The table below collects the net spin moment per atom and work function for 9 films that contain vanadium. Every value comes from a PBE calculation carried out in Quantum ESPRESSO 7.5.

```
crystal,crystal structure,film,net moment per atom (μB),work function (eV)
Hf3V3S4O8(110),–,"7 Å, S at the surface",0.17,5.976
VO2(100),rutile,9.2 Å,0.33,5.799
VCrNi4(010),–,"7 Å, Cr at the surface",0.54,4.518
V3GaCo3Si2(110),–,"12 Å, Ga at the surface",0.19,4.481
VMnN2(11-20),R-3m,4.3 Å,0.85,4.236
VMo2N3(101),–,"8 Å, V at the surface",0.20,4.194
VWMoSi2Ge(100),–,"8 Å, V at the surface",0.15,3.991
VNi2S2(10-11),–,"8 Å, V at the surface",0.35,3.748
Ta3V2W5(100),–,"8 Å, V at the surface",0.35,3.662
```

The net spin moment per atom ranges from 0.15 μB for VWMoSi2Ge(100) up to 0.85 μB for VMnN2(11-20). There is no evident connection between the work function and the net spin moment per atom of the crystals listed here. A close match in work function does not imply a close match in net spin moment per atom, as the comparison of VCrNi4(010) and V3GaCo3Si2(110) shows: their work functions are 4.518 eV and 4.481 eV, their net spin moments per atom 0.54 μB and 0.19 μB.